## Crystals of three elements: elastic constant C13 and Young's modulus

The table below gives calculated values of the elastic constant C13 and Young's modulus for 15 crystals of three elements. All calculations used EAM as implemented in LAMMPS 22 Jul 2025.

| crystal | structure | C13 (GPa) | Young's modulus (GPa) |
|---|---|---|---|
| TaCo6Mo | P4/mmm | 175.47 | 149.7 |
| TiTaW2 | P4/mmm | 168.06 | 262.1 |
| Fe3Pd2Pt | P4/mmm | 166.18 | 153.8 |
| Co2NiAg | I4/mmm | 130.25 | 114.0 |
| Ni2AuPd | I-4m2 | 128.01 | 99.8 |
| CoNiCu2 | I-4m2 | 121.70 | 176.6 |
| AlCuAu2 | I-4m2 | 116.79 | 99.9 |
| Co3Ni2Pd5 | P3m1 | 112.85 | 145.2 |
| CoCuAu | P3m1 | 106.66 | 105.2 |
| Co2NiCu2 | R3m | 79.52 | 166.4 |
| Fe2CoNi | P3m1 | 68.29 | 114.0 |
| AlCu3Pt | R3m | 64.73 | 83.3 |
| Cu9Au2Pt | P-3m1 | 60.83 | 86.7 |
| AlNiCu3 | R3m | 48.44 | 78.3 |
| TaAl10W | P312 | 41.22 | 52.2 |

There is a clear tendency for the elastic constant C13 to be higher in crystals whose Young's modulus is higher. One departure from this trend involves Co2NiCu2 and Ni2AuPd: although the Young's modulus of Co2NiCu2 is higher (166.4 GPa versus 99.8 GPa), its elastic constant C13, 79.52 GPa, is lower than that of Ni2AuPd, 128.01 GPa. Nor does the tendency hold for CoNiCu2 and TaCo6Mo. Here the Young's modulus of CoNiCu2, 176.6 GPa, is higher than the 149.7 GPa of TaCo6Mo, but the corresponding elastic constant C13 values are 121.70 GPa and 175.47 GPa, so the elastic constant C13 of CoNiCu2 is lower.